A table of maximum atomic spin moments for crystals of space group P-4m2

What follows is a table of 9 crystals of space group P-4m2 together with their maximum atomic spin moments. The values are not measured but calculated, using PBE as implemented in GPAW. Of the quantities in the table, only the mean atomic mass is not a calculated result, being given by the formula of each crystal.

| crystal | max. spin moment of an atom (μB) | mean atomic mass (u) |
|---|---|---|
| FeNi3Pt4 | 3.01 | 127 |
| Mn3Fe2Pt3 | 3.36 | 108 |
| Fe3Co3Pt2 | 2.78 | 92 |
| Li2VTe2 | 2.45 | 64 |
| Hf2TiTaO8 | 0.50 | 59 |
| Mn3PdN | 3.11 | 57 |
| Li2VSe2 | 2.41 | 45 |
| Cr2PCl | 3.39 | 43 |
| Li2VS2 | 2.35 | 26 |

Among these crystals the maximum atomic spin moment is largest for Cr2PCl, at 3.39 μB, and smallest for Hf2TiTaO8, at 0.50 μB. No clear connection between the mean atomic mass and the maximum atomic spin moment can be made out in this table. The series Li2VS2 2.35 μB, Li2VSe2 2.41 μB, Li2VTe2 2.45 μB differs only in one element, taken from successively lower rows of the same group, and the maximum atomic spin moment grows at every step.